For 12 point defects in crystals that contain selenium, distance to the site's neighbours, change in volume per atom and maximum gap near the Fermi level were calculated with rVV10 using the unnamed plane-wave code. The results are given below.

| crystal | crystal structure | defect | mean distance to neighbours (Å) | change in volume (%) | max. gap near the Fermi level (eV) |
|---|---|---|---|---|---|
| InSe | P6_3/mmc | Ir-doped, cell of 32 atoms | 2.4784 | -1.3 | 0.22 |
| Se | P3_121 | 5.56% Al | 2.5371 | -4.9 | 0.23 |
| GeSe | Pnma | Cu-doped, cell of 32 atoms | 2.3649 | -0.3 | 0.77 |
| HfSe2 | CdI2 type | Pt-doped, cell of 27 atoms | 2.6187 | -1.0 | 0.52 |
| SiSe2 | Ibam | Cu-doped, cell of 36 atoms | 2.3775 | -1.5 | 0.95 |
| WMo2Te4Se2 | P-6m2 | P-doped, cell of 36 atoms | 2.3940 | -1.1 | 0.25 |
| W4Te3Se5 | Pm | Ta-doped, cell of 24 atoms | 2.6680 | 0.6 | 0.73 |
| MoSe2 | P6_3/mmc | Sc-doped, cell of 24 atoms | 2.6433 | 1.8 | 0.41 |
| Bi2Se3 | R-3m | Sr-doped, cell of 35 atoms | 3.1028 | 0.3 | 0.43 |
| WMo3Te4Se4 | P3m1 | Sb-doped, cell of 36 atoms | 2.8115 | -0.4 | 0.35 |
| Ge4TeSeS2 | Pm | 25% N | 1.9615 | -3.2 | 0.73 |
| Bi4Se3S3 | Pm | Si-doped, cell of 40 atoms | 2.8657 | 1.1 | 0.95 |

A larger change in volume per atom mostly goes with a larger distance to the site's neighbours in this table. Compared with Se with 5.56% Al, Cu-doped GeSe has a larger change in volume per atom (-0.3 % against -4.9 %) but a smaller distance to the site's neighbours (2.3649 Å against 2.5371 Å), contrary to the tendency. The largest distance to the site's neighbours in the table belongs to Sr-doped Bi2Se3 (3.1028 Å), the smallest to Ge4TeSeS2 with 25% N (1.9615 Å).